For 17 crystals that contain scandium, we calculated the formation energy and band gap with r2SCAN in GPAW, and the results are collected in the table below. Only the mean atomic mass is derived from the formula, not from the calculations.

| crystal | structure | formation energy (eV/atom) | band gap (eV) | mean atomic mass (u) |
|---|---|---|---|---|
| LuScOs4 | P6_3mc | -0.430 | 0.0 | 163 |
| ScAu3 | P6_3/mmc | -0.637 | 0.0 | 159 |
| ScHfV2W2 | Imm2 | 0.035 | 0.0 | 116 |
| KScPb2Se6 | Amm2 | -0.787 | 0.0 | 97 |
| ScCd3 | P6_3/mmc | -0.256 | 0.0 | 96 |
| ScTaRu2Si2 | Pmn2_1 | -0.811 | 0.0 | 81 |
| ScAl2GaAs4 | I4/mmm | -0.459 | 0.0 | 59 |
| ScNbP2 | Pmc2_1 | -0.990 | 0.0 | 50 |
| ScCdCuO3 | P3m1 | -1.898 | 0.0 | 45 |
| ScSbO3 | R3m | -2.582 | 3.9 | 43 |
| Sc2TaNbO8 | C222 | -3.396 | 2.8 | 41 |
| Sc2Sn2O7 | Fd-3m | -2.666 | 3.6 | 40 |
| ScP | rock salt | -1.724 | 0.0 | 38 |
| Y2Sc2AlN5 | C2/m | -1.778 | 0.7 | 36 |
| YSc4N5 | I4/m | -2.106 | 0.4 | 34 |
| KScTi2O6 | Pmm2 | -3.218 | 3.4 | 28 |
| Sc3AlN4 | Pmmm | -1.898 | 0.6 | 27 |

Across the table, band gap and formation energy broadly move in opposite directions. Exceptions do occur. ScSbO3 has a larger band gap than Sc2TaNbO8 (3.9 eV against 2.8 eV), yet its formation energy is higher (-2.582 eV/atom against -3.396 eV/atom). Of all entries, ScHfV2W2 has the highest formation energy (0.035 eV/atom) and Sc2TaNbO8 the lowest (-3.396 eV/atom).